**Calculated volume per atom and density of crystals of space group P-3m1 that contain selenium**

This table covers 7 crystals of space group P-3m1 that contain selenium. For each, it gives the volume per atom and density. We calculated them with PET-OMAD-S in UPET.

```
crystal,volume per atom (Å³),density (g/cm³)
Y2SeO2,16.84,5.69
Ca2TiNbSe6,23.61,4.89
Sr2TiNbSe6,24.00,5.47
Sn3SeS2,24.47,5.65
Ba2TiNbSe6,25.09,5.89
Sn2PbSe3,27.00,6.99
Sr2CaSe3,28.21,4.44
```

Of all crystals here, Sr2CaSe3 has the largest volume per atom, with 28.21 Å³. At the other end is Y2SeO2, with 16.84 Å³. We find no clear link between the density and the volume per atom here. The mean atomic mass, in u, divided by the volume per atom, in Å³, gives the density. Multiplying by 1.6605 expresses it in g/cm³. The density of Y2SeO2 (5.69 g/cm³) is close to that of Sn3SeS2 (5.65 g/cm³). The volume per atom is not. It is 16.84 Å³ for Y2SeO2 and 24.47 Å³ for Sn3SeS2.